# Crystals of space group P-3m1: density, mean nearest-neighbour distance and formation energy

Values of density, mean nearest-neighbour distance and formation energy for 9 crystals of space group P-3m1. They were calculated in SIESTA 5.4.2 with WC. The mean atomic mass is not a calculated result. It follows from the formula.

<table>
<tr><th>crystal</th><th>mean atomic mass (u)</th><th>density (g/cm³)</th><th>mean nearest-neighbour distance (Å)</th><th>formation energy (eV/atom)</th></tr>
<tr><td>Ba3HfTi2O9</td><td>55.35</td><td>7.0</td><td>2.16</td><td>-3.53</td></tr>
<tr><td>KBa2Ta3O9</td><td>66.71</td><td>8.3</td><td>2.19</td><td>-3.05</td></tr>
<tr><td>Li2AgF3</td><td>29.79</td><td>4.9</td><td>2.10</td><td>-2.37</td></tr>
<tr><td>Ti4Sn2CN</td><td>56.86</td><td>6.5</td><td>2.32</td><td>-1.08</td></tr>
<tr><td>LiCu2AgTe2</td><td>82.85</td><td>7.2</td><td>2.69</td><td>-0.14</td></tr>
<tr><td>In2Au9Sn</td><td>176.76</td><td>16.1</td><td>2.93</td><td>-0.08</td></tr>
<tr><td>In2Ag9Sn</td><td>109.93</td><td>10.1</td><td>2.93</td><td>-0.03</td></tr>
<tr><td>Ta2NbGe3</td><td>112.12</td><td>10.4</td><td>2.61</td><td>0.01</td></tr>
<tr><td>In2Cu9Sn</td><td>76.69</td><td>9.2</td><td>2.68</td><td>0.05</td></tr>
</table>

The mean atomic mass follows the mean nearest-neighbour distance in most cases. A larger mean nearest-neighbour distance tends to mean a higher mean atomic mass. LiCu2AgTe2 goes against this: its mean nearest-neighbour distance is larger than that of Ta2NbGe3 (2.69 Å against 2.61 Å), yet its mean atomic mass is lower (82.85 u against 112.12 u).